Calculated gap between filled and empty levels and substitution energy for point defects in crystals that contain gallium

The table lists the gap between filled and empty levels and substitution energy of 7 point defects in crystals that contain gallium, calculated with PBE in SIESTA.

```
crystal   crystal structure                      defect  gap between filled and empty levels (eV)  substitution energy (eV)
Rb2KGaF6              Fm-3m  Cs-doped, cell of 40 atoms                                      5.66                      0.91
GaAl3N4              Pmc2_1  In-doped, cell of 32 atoms                                      3.02                      3.61
GaIn3O6                  R3  Al-doped, cell of 40 atoms                                      1.17                     -2.70
GaInO3                   Cm  Al-doped, cell of 30 atoms                                      1.09                     -2.45
GaBP2                 P-4m2  Fe-doped, cell of 32 atoms                                      0.09                      0.62
GaAlSb2                 R3m  Cd-doped, cell of 28 atoms                                      0.00                      0.80
AlGa2As3              I-4m2  Zn-doped, cell of 30 atoms                                      0.00                      1.09
```

Knowing the gap between filled and empty levels tells us little about the substitution energy here. Each defect is neutral, and its energy counts the exchanged atoms against the pure elements.